# A look at change in volume per atom and distance to the site's neighbours in point defects in crystals that contain bismuth

For 10 point defects in crystals that contain bismuth, the change in volume per atom and distance to the site's neighbours listed here come from calculations with MACE-MPA-0, carried out in MACE.

```
crystal,crystal structure,defect,change in volume (%),mean distance to neighbours (Å)
LuScPt2Bi2,R3m,"Ag-doped, cell of 24 atoms",1.2,2.9373
Au2Bi,cubic Laves,25% Cd,2.1,2.9127
Al3BiSbAs,P3m1,"Pb-doped, cell of 24 atoms",2.8,2.8397
Ni3Sn3Bi,Cm,16.7% Cu,1.4,2.7601
GaIn2BiP2,P3m1,"25% Se, −1% biaxial strain in the (0001) plane",3.2,2.7256
AlInBiAs,P3m1,"Ga-doped, cell of 36 atoms",0.0,2.7023
AlFeBi2O6,R3,"Pb-doped, cell of 30 atoms",-0.3,2.5614
RuBiO3,R3c,"Sn-doped, cell of 30 atoms",-1.1,2.2001
LiBiO3,R-3c,8.33% N,0.5,2.1612
K2BiSbO6,R3,"Ge-doped, cell of 40 atoms",-1.7,1.9565
```

- There is a general trend linking the two properties. Crystals whose distance to the site's neighbours is larger mostly have a change in volume per atom that is larger too.
- Not every crystal follows suit. Although Ag-doped LuScPt2Bi2 exceeds GaIn2BiP2 with 25% Se in distance to the site's neighbours, with 2.9373 Å against 2.7256 Å, its change in volume per atom of 1.2 % is smaller than that of GaIn2BiP2 with 25% Se, which is 3.2 %.
- A mean distance to the site's neighbours of 2.2198 Å for the 4 crystals that contain oxygen stands against 2.8129 Å for all the others.
- Of all the crystals listed, Ag-doped LuScPt2Bi2 has the largest distance to the site's neighbours, namely 2.9373 Å, and Ge-doped K2BiSbO6 the smallest, namely 1.9565 Å.